Density and mean nearest-neighbour distance of crystals of space group R-3m that contain silver

We ran PET-MAD-S 1.6 calculations in UPET for 7 crystals of space group R-3m that contain silver. The table shows the resulting density and mean nearest-neighbour distance. The mean atomic mass is not a calculated result. It follows from the formula.

```
crystal  mean atomic mass (u)  density (g/cm³)  mean nearest-neighbour distance (Å)
InAg                   111.34              9.0                                 2.94
AgBiSe2                118.70              7.9                                 2.90
InAgO2                  63.67              7.2                                 2.11
AgSbSe2                 96.89              6.7                                 2.87
AgAsSe2                 85.18              6.6                                 2.76
InAgS2                  71.70              6.0                                 2.68
NaAgBr2                 72.67              4.8                                 2.92
```

- Crystals with a larger mean nearest-neighbour distance mostly have a higher mean atomic mass as well.
- Compare NaAgBr2 and AgSbSe2. NaAgBr2 has a larger mean nearest-neighbour distance (2.92 Å, against 2.87 Å for AgSbSe2), but a lower mean atomic mass (72.67 u, against 96.89 u).
- Compare AgBiSe2 and NaAgBr2. Their mean nearest-neighbour distance is almost the same, 2.90 Å and 2.92 Å, but the mean atomic mass differs: 118.70 u against 72.67 u.
- In mean nearest-neighbour distance, InAgO2 sits at the bottom with 2.11 Å. InAg sits at the top with 2.94 Å.
- Replacing one element by the next in its group raises the mean nearest-neighbour distance each time (AgAsSe2 2.76 Å, AgSbSe2 2.87 Å, AgBiSe2 2.90 Å).